The following table collects transverse speed of sound and lattice parameter a for 6 crystals of space group P-43m that contain arsenic. These are calculated values, obtained with SevenNet-0 using SevenNet.

| crystal | transverse speed of sound (km/s) | a (Å) |
|---|---|---|
| Ga4As3P | 2.4 | 5.6813 |
| In4Bi3As | 1.2 | 6.7018 |
| Ga3InAs4 | 2.1 | 5.8608 |
| In4BiAs3 | 1.5 | 6.3611 |
| Al4AsP3 | 3.6 | 5.5575 |
| GaIn3As4 | 2.0 | 6.0839 |

Sorting by transverse speed of sound and sorting by lattice parameter a give opposite orders here, crystal for crystal. The lattice parameter a of In4Bi3As, 6.7018 Å, is the largest in the table, while that of Al4AsP3, 5.5575 Å, is the smallest.